For 12 crystals that contain silicon, the band gaps were determined by calculation. The method was HSEsol and the code was VASP. The calculations employ structures relaxed in advance with PBE. The mean atomic mass is not a calculated quantity but follows directly from the chemical formula.

\begin{tabular}{lrr}
\hline
crystal & mean atomic mass (u) & band gap (eV) \\
\hline
TiSi3O8 (C2/m) & 22 & 3.48 \\
TiSiO4 (Cmmm) & 23 & 2.54 \\
SiC (zinc blende) & 20 & 2.19 \\
TiSi2SnO8 (Pmmm) & 29 & 3.12 \\
HfSiO4 (F-43m) & 45 & 6.41 \\
SiO2 (P3\_221) & 20 & 7.34 \\
ScInSi2O7 (C2) & 30 & 5.14 \\
Si3N4 (P31c) & 20 & 5.96 \\
ZrTiSi2O8 (P1) & 27 & 5.74 \\
Si2SnO6 (C2) & 30 & 5.01 \\
Si3N4 (P6\_3/m) & 20 & 5.61 \\
Zr3Si3N8 (Pm) & 34 & 3.04 \\
\hline
\end{tabular}

SiO2 shows the largest band gap of the set (7.34 eV). At the other end lies SiC, with 2.19 eV. No clear relationship between the band gap and the mean atomic mass emerges from this table.